Crystals of space group R3m that contain sulfur: volume per atom and band gap

For 7 crystals of space group R3m that contain sulfur, the table gives the volume per atom and band gap, as calculated with TPSS in VASP. Mean atomic mass: taken from the formula, not from the calculations.

| crystal | mean atomic mass (u) | volume per atom (Å³) | band gap (eV) |
|---|---|---|---|
| IrHS2 | 64.34 | 17.1 | 1.553 |
| Tl3AsS3 | 112.03 | 27.2 | 1.000 |
| MgCdTeS | 74.09 | 29.3 | 0.958 |
| Cd2SnPb2S5 | 91.82 | 23.7 | 0.728 |
| Zn2TeS | 72.60 | 24.0 | 0.489 |
| Cd2TeS | 96.12 | 30.9 | 0.235 |
| CdHgTeS | 118.16 | 31.4 | 0.000 |

Crystals with a larger volume per atom mostly have a smaller band gap. Tl3AsS3 and Cd2SnPb2S5 go against this. Tl3AsS3 has the larger volume per atom (27.2 Å³ against 23.7 Å³), yet its band gap is larger: 1.000 eV against 0.728 eV. The band gap is largest for IrHS2 (1.553 eV) and smallest for CdHgTeS (0.000 eV). Average band gap of the 4 crystals that contain tellurium: 0.420 eV. Of the others: 1.094 eV.